Computed values of band gap, formation energy, volume per atom and density for crystals that contain copper

The table lists the band gap, formation energy, volume per atom and density of 15 crystals that contain copper, all calculated with r2SCAN+D3(BJ) in the unnamed code.

| crystal | band gap (eV) | formation energy (eV/atom) | volume per atom (Å³) | density (g/cm³) |
|---|---|---|---|---|
| CuCSN (P6_3mc) | 2.1 | 0.101 | 16.62 | 3.0 |
| Zn2AlCuS4 (I-42m) | 2.3 | -1.026 | 18.67 | 3.9 |
| LiCuS (P6_3/mmc) | 1.4 | -0.848 | 14.16 | 4.0 |
| ZnCu2SiS4 (Pmn2_1) | 1.9 | -0.733 | 17.61 | 4.1 |
| Zn2GaCuS4 (I-42m) | 1.8 | -0.897 | 18.78 | 4.3 |
| CuSnO2 (P4mm) | 0.0 | -0.902 | 15.96 | 5.6 |
| AlGaCu2Te4 (I-4) | 1.0 | -0.351 | 26.88 | 5.7 |
| BeCu2GeTe3Se (P1) | 0.2 | -0.230 | 23.76 | 5.9 |
| CuSn3O4 (Pmm2) | 0.0 | -1.153 | 16.88 | 5.9 |
| CaCdCu2Sn4O8 (I4mm) | 0.0 | -1.351 | 14.51 | 6.3 |
| GaInCuO4 (R3m) | 0.0 | -1.570 | 11.44 | 6.5 |
| Ti2CuAg (P4mm) | 0.0 | -0.083 | 15.14 | 7.3 |
| CaCuAuSn2 (P2/c) | 0.0 | -0.420 | 22.38 | 8.0 |
| NbCuRhRu (P4mm) | 0.0 | -0.252 | 14.02 | 10.7 |
| Cu2AgAu (I4/mmm) | 0.0 | 0.014 | 14.13 | 12.7 |

The formation energy and the density appeared unrelated across the table. The 4 crystals that contain oxygen had a mean formation energy of -1.244 eV/atom, the others one of -0.430 eV/atom.